Below are the work function, surface energy, mean nearest-neighbour distance and density of states near the Fermi level of 16 films with (100) faces. All values come from calculations with PBEsol in GPAW 26.7.0.

| crystal | crystal structure | film | work function (eV) | surface energy (J/m²) | mean nearest-neighbour distance (Å) | DOS within 0.2 eV of the Fermi level (states/eV per atom) |
|---|---|---|---|---|---|---|
| Nb2C(100) | Pnma | 10.9 Å | 3.374 | 3.45 | 2.13 | 0.71 |
| Ta2AsP(100) | Imm2 | 8.4 Å | 4.795 | 2.74 | 2.49 | 0.56 |
| TiSi(100) | Pnma | 9.7 Å | 3.008 | 2.59 | 2.45 | 0.56 |
| Zr2Hf2CuAu(100) | C2/m | 22.5 Å | 3.960 | 2.50 | 2.83 | 0.96 |
| CeRu2Si2(100) | I4/mmm | 8.3 Å | 4.300 | 2.28 | 2.50 | 1.44 |
| TiNb(100) | Cmmm | 8.1 Å | 3.553 | 2.15 | 2.71 | 1.31 |
| Hf2Al3(100) | Fdd2 | 7.1 Å | 4.004 | 1.95 | 2.72 | 0.84 |
| WSiGe(100) | Ibam | 4.0 Å | 4.818 | 1.94 | 2.53 | 0.71 |
| MoP2(100) | C2/m | 7.4 Å | 4.709 | 1.74 | 2.40 | 0.45 |
| ZrGe(100) | NiAs type | 5.6 Å | 3.998 | 1.72 | 2.68 | 1.10 |
| ZnCu2(100) | I4/mmm | 6.6 Å | 4.292 | 1.70 | 2.47 | 0.35 |
| ScAu2(100) | I4/mmm | 3.5 Å | 4.397 | 1.70 | 2.68 | 0.81 |
| Ti2SeS(100) | Imm2 | 9.9 Å | 3.707 | 1.69 | 2.46 | 0.83 |
| Mn2As(100) | P4/nmm | 7.1 Å | 4.157 | 1.63 | 2.42 | 0.73 |
| TiPtSi2(100) | Pmn2_1 | 6.0 Å | 4.622 | 1.33 | 2.49 | 0.62 |
| CaN2(100) | I4/mmm | 7.1 Å | 2.534 | 0.65 | 1.61 | 0.46 |

In general, a larger mean nearest-neighbour distance goes with a higher density of states near the Fermi level in this table. An exception is ZnCu2(100) against Nb2C(100): ZnCu2(100) has the larger mean nearest-neighbour distance of the two (2.47 Å against 2.13 Å), yet its density of states near the Fermi level of 0.35 states/eV per atom is lower than that of Nb2C(100) (0.71 states/eV per atom). Of all entries, Zr2Hf2CuAu(100) shows the largest mean nearest-neighbour distance and CaN2(100) the smallest, with 2.83 Å and 1.61 Å respectively.